Crystals that contain zinc, with calculated longitudinal speed of sound and density

The table lists longitudinal speed of sound and density for 9 crystals that contain zinc. All values were calculated with PET-OMat-S in UPET.

| crystal | longitudinal speed of sound (km/s) | density (g/cm³) |
|---|---|---|
| Zn3Ni3Ge2 (Pm) | 4.45 | 8.24 |
| Zn3Ge3B2C2 (P-6m2) | 5.19 | 5.75 |
| Zn3TeSeS (P3m1) | 4.20 | 4.93 |
| TiZn2 (I4/mmm) | 5.00 | 6.49 |
| ZrZn2 (cubic Laves) | 4.91 | 7.25 |
| NaZnGe (P4/nmm) | 3.78 | 4.22 |
| Zn3TeN4 (Pmn2_1) | 6.09 | 6.06 |
| Zn4Hg2Te4SeS (C2) | 3.36 | 6.09 |
| Zr2ZnPd (P4/mmm) | 4.36 | 7.86 |

Density says little about longitudinal speed of sound in this set. No clear pattern shows. For Zn3TeN4 and Zn4Hg2Te4SeS, the density is close (6.06 g/cm³, 6.09 g/cm³). The longitudinal speed of sound is 6.09 km/s for Zn3TeN4 and 3.36 km/s for Zn4Hg2Te4SeS.